Volume per atom, static permittivity and minimum optical phonon frequency in a set of crystals of space group R3

Listed here are 7 crystals of space group R3 together with their volume per atom, static permittivity and minimum optical phonon frequency. The values come from PBEsol calculations run in Quantum ESPRESSO 7.5.

```
crystal   volume per atom (Å³)  static relative permittivity  min. optical phonon at Γ (cm⁻¹)
B6PN5                      6.8                          7.69                           372.21
MgZn2O3                   11.8                          8.28                           105.59
Si3Ge3N8                  10.4                         10.59                           171.03
Al3GaO6                    8.9                         11.18                           213.79
AlGa3O6                    9.4                         13.85                           166.60
Hf3Si3N8                  11.5                         18.97                            84.23
Zr3Si3N8                  11.6                         20.82                           110.96
```

Of all entries, Hf3Si3N8 shows the lowest minimum optical phonon frequency, 84.23 cm⁻¹, while B6PN5 shows the highest, 372.21 cm⁻¹. As a rule, the minimum optical phonon frequency is lower where the volume per atom is larger, though the trend is not strict. The trend does not hold for MgZn2O3 and Hf3Si3N8. Although MgZn2O3 has a larger volume per atom (11.8 Å³ versus 11.5 Å³), its minimum optical phonon frequency is higher, at 105.59 cm⁻¹ compared with 84.23 cm⁻¹.